### Computed band gaps, crystals that contain bismuth

This table gives calculated band gaps of 12 crystals that contain bismuth. The calculations were done with AM05 in Quantum ESPRESSO 7.5. The geometries come from a prior relaxation with r2SCAN. The mean atomic mass needs no calculation, since it follows from each formula. The calculations say nothing about whether all of these crystals can be prepared. A number of them are purely hypothetical so far.

```
crystal             band gap (eV)  mean atomic mass (u)
LaAl2BiO6 (P4/mmm)           3.04                 49.78
CaAlBiO (P6_3mc)             0.77                 73.01
InBiO3 (Pnma)                2.41                 74.36
LaIn2BiO6 (Pmn2_1)           2.76                 67.35
LaSc2BiO6 (P4/mmm)           1.84                 53.38
KBiS2 (R-3m)                 1.42                 78.05
La3In4BiO12 (Pm)             2.84                 63.85
In2Ni3Bi2 (C2/m)             0.00                117.67
GeBi2Te4 (I-4m2)             0.00                143.00
Os2Bi2O7 (Fd-3m)             0.00                 82.76
AgHgBiS3 (Cc)                1.14                102.27
TaBi2SbO8 (Immm)             0.33                 70.72
```

Mean atomic mass and band gap mostly change in opposite directions, with higher mean atomic masses going along with smaller band gaps. Compare KBiS2 and TaBi2SbO8. With 78.05 u, the mean atomic mass of KBiS2 is higher than the 70.72 u of TaBi2SbO8, yet its band gap, 1.42 eV, is larger than 0.33 eV.

The mean band gap is 2.62 eV among the 4 crystals that contain lanthanum and 0.76 eV among the others. For CaAlBiO the mean atomic mass is 73.01 u, for InBiO3 it is 74.36 u, almost the same. The band gap, by contrast, is 0.77 eV for CaAlBiO and 2.41 eV for InBiO3.